The table below gives the density of states near the Fermi level and defect formation energy of 7 point defects in crystals that contain zirconium, all calculated with PBE in Quantum ESPRESSO 7.5.

```
crystal    crystal structure                                                                       defect  DOS within 0.4 eV of the Fermi level (states/eV per atom)  defect formation energy (eV)
ZrTaC2                P4/mmm                                          Ta-on-Zr antisite, cell of 32 atoms                                                       0.27                          0.49
Zr2Al3In3              P-4m2            Al-on-In antisite (next to 4 Al, 4 In and 4 Zr), cell of 32 atoms                                                       0.49                         -0.41
ZrHfCN                   R3m  Zr-on-Hf antisite, +2% biaxial strain in the (0001) plane, cell of 28 atoms                                                       0.25                          0.05
ZrNi2            cubic Laves                                                 Zr vacancy, cell of 23 atoms                                                       0.92                         -0.67
ZrRu               CsCl type                                          Zr-on-Ru antisite, cell of 32 atoms                                                       0.51                          1.06
ZrOs2               P6_3/mmc                                   Os vacancy (6-fold site), cell of 35 atoms                                                       0.92                          2.88
ZrTiN2                  R-3m                                                  N vacancy, cell of 27 atoms                                                       0.41                          2.70
```

Comparing density of states near the Fermi level with defect formation energy across these crystals, I find no recognisable pattern.

Each defect is neutral, and its energy is taken relative to the pure elements for the atoms exchanged.